### Crystals of space group P3m1: minimum direct gaps

Calculations with PBE, run in VASP, supply the minimum direct gaps of the 18 crystals of space group P3m1 in the table. The crystal structures rest on a relaxation with PBEsol, carried out before the present calculations. The mean atomic mass in the table follows from the formula and not from the calculations.

| crystal | mean atomic mass (u) | minimum direct gap (eV) |
|---|---|---|
| CdHgS2 | 94 | 0.2 |
| Ge2SnSe3 | 83 | 0.2 |
| Zn2TeS | 73 | 0.3 |
| Ga3AlAs4 | 67 | 0.6 |
| MgCdTeS | 74 | 0.7 |
| Cd2SeS | 84 | 0.8 |
| ZnCdTeSe | 96 | 0.8 |
| YSc3Ga2N6 | 37 | 0.9 |
| YGa2In3N6 | 55 | 0.9 |
| MgZn7O8 | 38 | 1.0 |
| YGaN2 | 47 | 1.2 |
| Si2Ge | 43 | 1.2 |
| MgZn2O3 | 34 | 1.3 |
| Al2GaP3 | 36 | 2.1 |
| ZnS | 49 | 2.3 |
| ScGaN2 | 36 | 2.5 |
| GaAlN2 | 31 | 2.7 |
| LaYO3 | 55 | 4.4 |

Crystals with a higher mean atomic mass tend to have a smaller minimum direct gap. One exception involves LaYO3 and YSc3Ga2N6. Although LaYO3 has the higher mean atomic mass, with 55 u against 37 u, its minimum direct gap of 4.4 eV is larger than that of YSc3Ga2N6, 0.9 eV. Of the crystals in the table, 3 contain oxygen. Their mean minimum direct gap is 2.2 eV, against 1.2 eV for the remainder.